# Computed degree of spin polarisation near the Fermi level, maximum atomic spin moment and Fermi velocity across crystals that contain nickel

Here are 10 crystals that contain nickel, with their degree of spin polarisation near the Fermi level, maximum atomic spin moment and Fermi velocity as calculated with LDA using FLEUR. The atoms sit where a prior relaxation with PBEsol placed them.

```
crystal               degree of spin polarisation (%)  max. spin moment of an atom (μB)  mean Fermi velocity (×10⁵ m/s)
NiPt (P-3m1)                                     68.1                               0.8                            2.33
Fe3Ni (Cu3Au type)                               31.1                               1.6                            2.23
Fe2NiPd (Pmm2)                                   57.5                               2.6                            2.84
AlCoNi (P3m1)                                    27.4                               0.8                            2.09
Fe2Ni (antifluorite)                             70.0                               2.6                            2.15
FeNiPd2 (P2/m)                                   69.2                               3.0                            2.88
FeNi3 (R-3m)                                     48.6                               2.2                            2.52
AlCoNi (I4mm)                                    43.0                               0.4                            2.02
MnCoNiPt (Pmmm)                                  36.2                               2.6                            2.56
FeCoNi (I4mm)                                    54.2                               2.3                            2.48
```

As a rule, Fermi velocity and maximum atomic spin moment rise together in this table. The tendency has exceptions, among them FeNi3 and Fe2Ni. Although the Fermi velocity of FeNi3 is higher, at 2.52 ×10⁵ m/s against 2.15 ×10⁵ m/s, its maximum atomic spin moment is smaller: 2.2 μB against 2.6 μB. The 6 crystals that contain iron have a mean maximum atomic spin moment of 2.4 μB, the others one of 1.2 μB.